SevenNet calculations with SevenNet-0+D3(BJ) give the outward shift of the neighbours, defect formation energy and maximum shift of a host atom of the 10 point defects in crystals that contain aluminium listed here.

```
crystal     crystal structure                                                                                       defect  mean outward shift of neighbours (Å)  defect formation energy (eV)  max. shift of a host atom (Å)
Al2GaIn2P5                 Pm                                                   In vacancy (site 4 of 4), cell of 39 atoms                                -0.386                          2.78                           0.52
Al4C3                    R-3m                                                   Al vacancy (1-fold site), cell of 48 atoms                                 0.153                          4.19                           0.20
Al3In2As5                Imm2                                                                 In vacancy, cell of 29 atoms                                -0.401                          1.86                           0.48
YAlO3                    Imma                                                    O vacancy (5-fold site), cell of 39 atoms                                -0.132                          8.37                           0.13
K2NaAlF6                Fm-3m                                                                  K vacancy, cell of 39 atoms                                 0.073                          5.29                           0.10
YSc2AlN4                  R3m                                                   Sc vacancy (site 2 of 2), cell of 31 atoms                                 0.140                          8.76                           0.15
AlGa2N3                  Imm2                                                                 Ga vacancy, cell of 29 atoms                                 0.087                          8.04                           0.10
AlGaPN                   P3m1  P vacancy (next to 1 Al and 3 Ga), −1% biaxial strain in the (0001) plane, cell of 31 atoms                                -0.229                          0.62                           0.44
Sr6AlGaN6                 P-6                                                   N vacancy (next to 1 Ga), cell of 27 atoms                                -0.070                          1.16                           0.22
AlGa5As4P2                 Pm                                                   As vacancy (site 2 of 4), cell of 23 atoms                                -0.353                          2.70                           0.58
```

Where the outward shift of the neighbours is larger, the maximum shift of a host atom is usually smaller. Counter to this, the maximum shift of a host atom of the Al vacancy in Al4C3 (0.20 Å) is larger than that of the K vacancy in K2NaAlF6 (0.10 Å), although the Al vacancy in Al4C3 has the larger outward shift of the neighbours (0.153 Å against 0.073 Å). The As vacancy in AlGa5As4P2 and the In vacancy in Al3In2As5 also deviate, since the As vacancy in AlGa5As4P2 has the larger outward shift of the neighbours (-0.353 Å vs. -0.401 Å) but the larger maximum shift of a host atom (0.58 Å vs. 0.48 Å). Crystals that contain phosphorus (3 in total) average -0.323 Å in outward shift of the neighbours, the others -0.021 Å. Among these crystals, the Al vacancy in Al4C3 shows the largest outward shift of the neighbours and the In vacancy in Al3In2As5 the smallest, with 0.153 Å and -0.401 Å. Defect energies are for neutral defects, with atoms exchanged with the pure elements.